The table lists the maximum zone-centre phonon frequency without LO shift and formation energy of 10 crystals that contain sodium, which we calculate with PBEsol in VASP 6.6.1.

| crystal | max. phonon at Γ, no LO shift (cm⁻¹) | formation energy (eV/atom) |
|---|---|---|
| NaLaMoO5 (P4/nmm) | 874.3 | -2.529 |
| NaIO2F2 (Cmcm) | 828.4 | -1.554 |
| NaBCl4 (Cmcm) | 685.3 | -1.279 |
| NaO (P4_2/mmc) | 412.3 | -0.695 |
| NaCrS2 (R-3m) | 321.5 | -0.949 |
| Na2Li2SeS (R3m) | 303.3 | -1.110 |
| Na3Cl2F (I4/mmm) | 285.4 | -2.056 |
| NaCuS (P4/nmm) | 268.6 | -0.654 |
| Na2PdI6 (Fm-3m) | 214.0 | -0.739 |
| CsNa2Bi (Heusler) | 117.5 | -0.361 |

A higher formation energy largely goes together with a lower maximum zone-centre phonon frequency without LO shift, though not for every pair of crystals. The tendency does not hold for NaO and Na3Cl2F. With a formation energy of -0.695 eV/atom, NaO exceeds Na3Cl2F (-2.056 eV/atom) in this respect, but its maximum zone-centre phonon frequency without LO shift of 412.3 cm⁻¹ is higher than that of Na3Cl2F, which is 285.4 cm⁻¹.